For 7 crystals of two elements, the table gives the maximum atomic spin moment, volume per atom and density as calculated with optB88-vdW in SIESTA 5.4.2. Unlike the other columns, the mean atomic mass comes directly from the formula rather than from the calculations.

| crystal | max. spin moment of an atom (μB) | mean atomic mass (u) | volume per atom (Å³) | density (g/cm³) |
|---|---|---|---|---|
| VBr3 (R-3) | 1.99 | 72.7 | 26.6 | 4.539 |
| FeCl3 (R-3) | 3.84 | 40.5 | 23.1 | 2.915 |
| MnCl2 (R-3m) | 4.62 | 41.9 | 22.6 | 3.089 |
| MnCl2 (C2/m) | 4.58 | 41.9 | 22.5 | 3.095 |
| CrCl2 (Pnn2) | 3.77 | 41.0 | 22.1 | 3.085 |
| FeCl2 (Pnn2) | 3.48 | 42.2 | 20.2 | 3.482 |
| ZnFe (CsCl type) | 2.06 | 60.6 | 12.3 | 8.200 |

- The data show a broad trend in which the mean atomic mass is higher where the density is higher.
- The tendency does not hold for ZnFe and VBr3. With a density of 8.200 g/cm³, ZnFe exceeds VBr3 (4.539 g/cm³) in this respect, but its mean atomic mass of 60.6 u is lower than that of VBr3, which is 72.7 u.
- ZnFe has the lighter atoms, yet VBr3 has the lower density. This follows from the volumes per atom, 26.6 Å³ for VBr3 and 12.3 Å³ for ZnFe: dividing mass by volume per atom gives the lower density for VBr3.
- With 8.200 g/cm³, ZnFe tops the table in density, and FeCl3 comes last with 2.915 g/cm³.